I ran optB86b-vdW calculations in VASP for 10 crystals that contain manganese and collected their net spin moments per atom in the table below. The geometries come from an earlier relaxation with r2SCAN. The mean atomic mass in the table is not a calculated result. It follows directly from the chemical formula.

| crystal | net moment per atom (μB) | mean atomic mass (u) |
|---|---|---|
| MnRu (Imma) | 1.63 | 78.0 |
| Mn3CdGe2 (P6/mmm) | 1.27 | 70.4 |
| Mn2CdReGe2 (Cccm) | 0.99 | 92.3 |
| MnSO4 (Cmcm) | 0.83 | 25.2 |
| LaMnO3 (Pnma) | 0.78 | 48.4 |
| NaMnPO4 (Pnma) | 0.71 | 24.7 |
| Sr2MnO3 (Immm) | 0.56 | 46.4 |
| MnH4BrClO2 (Cm) | 0.56 | 22.9 |
| MnH4Cl2O2 (C2/m) | 0.56 | 18.0 |
| Na2MnO3 (C2/m) | 0.50 | 24.8 |

MnRu has the largest net spin moment per atom in the table, at 1.63 μB, and Na2MnO3 the smallest net spin moment per atom, at 0.50 μB. In general, a larger net spin moment per atom goes with a higher mean atomic mass in this set, with some exceptions. An example against the trend: NaMnPO4 has a larger net spin moment per atom than Sr2MnO3, 0.71 μB compared with 0.56 μB, and still a lower mean atomic mass, 24.7 u compared with 46.4 u. Crystals that contain oxygen (7 of them) average 0.64 μB in net spin moment per atom, while the remaining ones average 1.30 μB.